Comparison of crystals that contain copper by calculated minimum direct gap and mean nearest-neighbour distance

For 9 crystals that contain copper, the minimum direct gap and mean nearest-neighbour distance were calculated with optB88-vdW using CP2K 2026.2, and the results are given in the table. It should be kept in mind that the mean atomic mass follows from the formula and is not a calculated result. Whether all of these crystals can be made is not shown by calculations of this kind, and several exist only on paper.

```
crystal,structure,minimum direct gap (eV),mean atomic mass (u),mean nearest-neighbour distance (Å)
CsRbHf2Cu2N4,I-42m,0.841,75.8,2.289
HfZnCu2S4,I-42m,1.170,62.4,2.348
Al5CuSe8,F-43m,0.605,59.3,2.470
LaCuO2,R-3m,2.769,58.6,1.989
CuRhO2,R-3m,1.036,49.6,1.919
YCuO2,R-3m,2.795,46.1,1.956
AlCuPt2F12,P-1,0.692,44.3,1.911
CuScO2,R-3m,2.120,35.1,1.923
AlCuO2,P6_3/mmc,2.520,30.6,1.905
```

The largest mean nearest-neighbour distance in the table is found for Al5CuSe8 (2.470 Å), and the smallest mean nearest-neighbour distance for AlCuO2 (1.905 Å). Crystals with a larger mean nearest-neighbour distance tend to have a higher mean atomic mass as well. Counter to the trend, Al5CuSe8 shows a mean atomic mass of 59.3 u, which is lower than the 75.8 u found for CsRbHf2Cu2N4, even though Al5CuSe8 has the larger mean nearest-neighbour distance (2.470 Å against 2.289 Å).